### Results for point defects in crystals that contain silicon: maximum atomic spin moment and density of states near the Fermi level

In the table, calculated values of the maximum atomic spin moment and density of states near the Fermi level are given for 6 point defects in crystals that contain silicon. The calculations were performed with VASP 6.6.1 at the LDA level. The geometries used were obtained from a preceding relaxation with PBE.

| crystal | crystal structure | defect | max. spin moment of an atom (μB) | DOS within 0.4 eV of the Fermi level (states/eV per atom) |
|---|---|---|---|---|
| Si6GeSn2C7 | P3m1 | 16.7% V | 0.999 | 0.156 |
| CoSi2 | fluorite | Co-on-Si antisite, cell of 24 atoms | 0.005 | 0.431 |
| Co3RuSi4 | R3 | 25% Bi | 0.000 | 0.568 |
| La2MnFeSi2 | P-4m2 | Mn vacancy, cell of 23 atoms | 2.035 | 1.036 |
| MoSi2 | Fmmm | Mn-doped, +0.75% biaxial strain in the (110) plane, cell of 27 atoms | 0.293 | 0.203 |
| TaSiC2 | P6_3mc | Fe-doped, cell of 32 atoms | 1.778 | 0.384 |

The extremes of the density of states near the Fermi level are given by the Mn vacancy in La2MnFeSi2 with 1.036 states/eV per atom at the upper end and by Si6GeSn2C7 with 16.7% V with 0.156 states/eV per atom at the lower end. For the crystals listed, the density of states near the Fermi level does not follow the maximum atomic spin moment in any evident way.